Point defects in crystals that contain yttrium and their substitution energy, change in volume per atom and distance to the site's neighbours

The table below lists the substitution energy, change in volume per atom and distance to the site's neighbours of 7 point defects in crystals that contain yttrium, as calculated with MACE-MPA-0 in MACE 0.3.16.

```
crystal   crystal structure                      defect  substitution energy (eV)  change in volume (%)  mean distance to neighbours (Å)
Y3TlC                 Pm-3m  Ge-doped, cell of 40 atoms                    -0.316                 -0.62                           3.4382
YSc3InN5                R3m  Si-doped, cell of 30 atoms                     4.785                  3.82                           2.5361
YNbB4                  Pmmm  Ta-doped, cell of 24 atoms                    -0.083                 -0.29                           2.5196
YScInN3                Imm2  Ti-doped, cell of 30 atoms                     0.143                 -2.40                           2.2196
YCo2B2               I4/mmm  Pd-doped, cell of 25 atoms                     0.956                  1.68                           2.1351
YScF6                 Fm-3m  Zr-doped, cell of 32 atoms                     2.396                 -0.56                           2.1027
YB2C2                P4/mbm   N-doped, cell of 30 atoms                     3.051                  0.23                           1.5895
```

Among the crystals in the table, Si-doped YSc3InN5 has the largest change in volume per atom, at 3.82 %, while Ti-doped YScInN3 has the smallest, at -2.40 %. As a rule, those crystals whose substitution energy is higher also have a change in volume per atom that is larger. An exception is Ti-doped YScInN3 compared with Ge-doped Y3TlC. Its substitution energy is higher: 0.143 eV versus -0.316 eV. Its change in volume per atom is smaller: -2.40 % versus -0.62 %. The defects are neutral, and their energies refer to atoms exchanged with the pure elements.